**Crystals that contain rhodium: density and volume per atom**

The calculations used RPBE as implemented in VASP. They were carried out for 9 crystals that contain rhodium. The table gives the resulting density and volume per atom. Unlike the other columns, the mean atomic mass is fixed by the formula.

\begin{tabular}{lrrrr}
\hline
crystal & structure & mean atomic mass (u) & density (g/cm³) & volume per atom (Å³) \\
\hline
RhMo & P4/mmm & 99.43 & 11.02 & 14.98 \\
RhIr & Pmmm & 147.56 & 16.92 & 14.48 \\
RhIr & P4/mmm & 147.56 & 16.94 & 14.47 \\
RhIr & Pmm2 & 147.56 & 16.94 & 14.47 \\
Ti2MnRh & P4/mmm & 63.40 & 7.37 & 14.29 \\
Al2RhIr & P4/mmm & 87.27 & 10.47 & 13.83 \\
AlRh & CsCl type & 64.95 & 7.84 & 13.76 \\
CoRh & P4/mmm & 80.92 & 10.42 & 12.89 \\
FeNi2Rh & P3m1 & 69.04 & 9.15 & 12.53 \\
\hline
\end{tabular}

Crystals with a higher mean atomic mass mostly have a higher density as well. Mean atomic mass and volume per atom determine the density. Their quotient, in u per Å³, times 1.6605 yields the density in g/cm³. The 4 crystals that contain iridium have a mean density of 15.32 g/cm³. The others have a mean of 9.16 g/cm³.